The distance to the site's neighbours, change in volume per atom and substitution energy of 8 sulfur-doped crystals were computed in MACE at the MACE-MPA-0 level and are listed here.

| crystal | crystal structure | defect | mean distance to neighbours (Å) | change in volume (%) | substitution energy (eV) |
|---|---|---|---|---|---|
| Sc2InN3 | P-3m1 | S-doped, cell of 24 atoms | 2.450 | 4.1 | 0.83 |
| Al6C3N2 | R-3m | S-doped, cell of 33 atoms | 2.356 | 3.8 | 0.75 |
| CdSiN2 | R3m | S-doped, cell of 28 atoms | 2.103 | 3.3 | 0.61 |
| Zr3Si3N8 | R3 | S-doped, cell of 28 atoms | 2.254 | 6.7 | 0.44 |
| Ga4Sb3As | R3m | S-doped, cell of 32 atoms | 2.581 | 0.1 | −0.01 |
| Ga4AsP3 | R3m | S-doped, cell of 32 atoms | 2.485 | 0.1 | −0.13 |
| Al2GaIn2P5 | R3m | S-doped, cell of 30 atoms | 2.522 | 0.2 | −0.29 |
| Al3CuAs2Se2 | P-4m2 | S-doped, cell of 32 atoms | 2.469 | −1.1 | −0.30 |

The highest substitution energy in the table belongs to S-doped Sc2InN3, at 0.83 eV, and the lowest to S-doped Al3CuAs2Se2, at −0.30 eV. Where the substitution energy is higher, the change in volume per atom is usually larger too. S-doped Al6C3N2 and S-doped Zr3Si3N8 run against this tendency: S-doped Al6C3N2 has the higher substitution energy (0.75 eV against 0.44 eV), yet its change in volume per atom is smaller, 3.8 % against 6.7 %. The defects are neutral. Their energies refer to atoms exchanged with the pure elements.